The following table reports calculated shear modulus, band gap, refractive index and Poisson's ratio for 10 crystals that contain selenium. The calculations were made with PBE, and the unnamed code was used throughout.

```
crystal	shear modulus (GPa)	band gap (eV)	long-wavelength refractive index	Poisson's ratio
MgSe (rock salt)	41	1.8	2.57	0.2218
Zn3CdSeS3 (Cm)	26	1.4	2.50	0.3140
NbCu3SeS3 (R3m)	25	1.6	2.57	0.2334
ZnAl2Se4 (I-4)	24	2.2	2.51	0.2390
NbCu3Se3S (R3m)	23	1.4	2.67	0.2317
Mg6Te2SeS3 (P31m)	16	2.0	2.18	0.3397
Mg6TeSe5 (P3m1)	15	1.6	2.20	0.3425
Ge2Se3S (C2)	11	1.7	2.60	0.2174
Na3SbSe2S2 (Fmm2)	8	1.4	2.28	0.2981
K2Au2GeSe4 (Fddd)	7	1.3	2.48	0.3058
```

A tendency is apparent: the Poisson's ratio is mostly lower in those crystals where the refractive index is higher. The tendency does not hold for Zn3CdSeS3 and Na3SbSe2S2. With a refractive index of 2.50, Zn3CdSeS3 lies above Na3SbSe2S2 at 2.28, yet the Poisson's ratio of Zn3CdSeS3 is higher, with 0.3140 against 0.2981. Band gaps from PBE tend to be smaller than experimental values.